## Computed mean nearest-neighbour distance and surface energy for films that contain oxygen

Listed below are the mean nearest-neighbour distance and surface energy of 11 films that contain oxygen, as calculated with PET-OMAD-S in UPET 0.3.1.

| crystal | crystal structure | film | mean nearest-neighbour distance (Å) | surface energy (J/m²) |
|---|---|---|---|---|
| LaCuTeO(100) | P4/nmm | 4.2 Å | 2.3991 | 0.399 |
| LiLaTiO4(100) | P4/nmm | 5.6 Å | 1.9917 | 0.781 |
| MgZnO2(11-20) | R3m | 8.2 Å | 1.9179 | 1.238 |
| CoAgO2(11-20) | R-3m | 8.5 Å | 1.9061 | 1.544 |
| MgGeO3(001) | C2/m | 22.9 Å | 1.8003 | 1.391 |
| SiGeO4(010) | Cmmm | 6.1 Å | 1.7768 | 0.889 |
| Ga2SiGeO7(010) | Cm | 4.1 Å | 1.7688 | 1.697 |
| Ge2N2O(010) | Cmc2_1 | 5.8 Å | 1.7585 | 1.564 |
| GeO2(0001) | P3_121 | 17.1 Å | 1.7472 | 0.637 |
| MgV2O6(010) | C2/m | 6.9 Å | 1.7152 | 0.509 |
| ScPO4(110) | I4_1/amd | 7.1 Å | 1.6471 | 0.893 |

The mean nearest-neighbour distance is largest for LaCuTeO(100) (2.3991 Å) and smallest for ScPO4(110) (1.6471 Å). No clear relation between mean nearest-neighbour distance and surface energy is apparent in this table.